The band gap and mean nearest-neighbour distance of crystals that contain scandium

For 9 crystals that contain scandium, we collect here the band gap and mean nearest-neighbour distance as calculated with r2SCAN using VASP.

```json
[
  {"crystal": "YSc4AlN6", "structure": "P2/m", "band gap (eV)": 0.56, "mean nearest-neighbour distance (Å)": 2.2202},
  {"crystal": "MgSc2Al", "structure": "Heusler", "band gap (eV)": 0.00, "mean nearest-neighbour distance (Å)": 3.0008},
  {"crystal": "Sc2AlIn3N6", "structure": "Amm2", "band gap (eV)": 1.68, "mean nearest-neighbour distance (Å)": 2.1736},
  {"crystal": "Sc3Ti2N3O4", "structure": "I-4m2", "band gap (eV)": 0.82, "mean nearest-neighbour distance (Å)": 1.9835},
  {"crystal": "Sc5Pb3", "structure": "P6_3/mcm", "band gap (eV)": 0.00, "mean nearest-neighbour distance (Å)": 2.9492},
  {"crystal": "ScHfW2Mo2", "structure": "Imm2", "band gap (eV)": 0.00, "mean nearest-neighbour distance (Å)": 2.8226},
  {"crystal": "ScNi2Si2", "structure": "I4/mmm", "band gap (eV)": 0.00, "mean nearest-neighbour distance (Å)": 2.3908},
  {"crystal": "La2YScO6", "structure": "P-3m1", "band gap (eV)": 2.12, "mean nearest-neighbour distance (Å)": 2.2923},
  {"crystal": "Sc3AlN4", "structure": "P4/mmm", "band gap (eV)": 0.50, "mean nearest-neighbour distance (Å)": 2.1197}
]
```

Broadly, crystals with a larger band gap tend to have a smaller mean nearest-neighbour distance. Still, there are departures from the trend, such as La2YScO6 and Sc3AlN4. Here La2YScO6 has the larger band gap, at 2.12 eV against 0.50 eV, while its mean nearest-neighbour distance is larger, at 2.2923 Å against 2.1197 Å.

It is worth keeping in mind that such calculations say nothing about whether every one of these crystals can be made. Some are known only on paper.